### Crystals of space group P3m1: density of states near the Fermi level, Fermi velocity, mean nearest-neighbour distance and density

Calculated values (LDA, SIESTA 5.4.2) of the density of states near the Fermi level, Fermi velocity, mean nearest-neighbour distance and density are tabulated for 9 crystals of space group P3m1.

\begin{tabular}{lrrrr}
\hline
crystal & DOS within 0.2 eV of the Fermi level (states/eV per atom) & mean Fermi velocity (×10⁵ m/s) & mean nearest-neighbour distance (Å) & density (g/cm³) \\
\hline
NbBiI & 1.16 & 2.56 & 2.852 & 8.869 \\
NbVN2 & 0.52 & 2.82 & 1.887 & 6.224 \\
Be2BiBr & 0.16 & 2.86 & 2.400 & 5.815 \\
CoCuAgIr & 1.02 & 2.97 & 2.563 & 13.507 \\
HfTaCN & 0.65 & 3.29 & 2.235 & 14.173 \\
TiSeS & 0.26 & 3.70 & 2.464 & 4.622 \\
WSeS & 0.35 & 4.01 & 2.450 & 9.008 \\
SiSbBr & 0.35 & 4.92 & 2.711 & 5.012 \\
TiPbSeC & 0.41 & 6.04 & 2.212 & 7.303 \\
\hline
\end{tabular}

No tendency linking the density of states near the Fermi level to the mean nearest-neighbour distance can be made out from these values. Of all entries, the mean nearest-neighbour distance is largest for NbBiI, at 2.852 Å, and smallest for NbVN2, at 1.887 Å. Calculations like these leave open whether all of the crystals can be made, and some of them exist only on paper.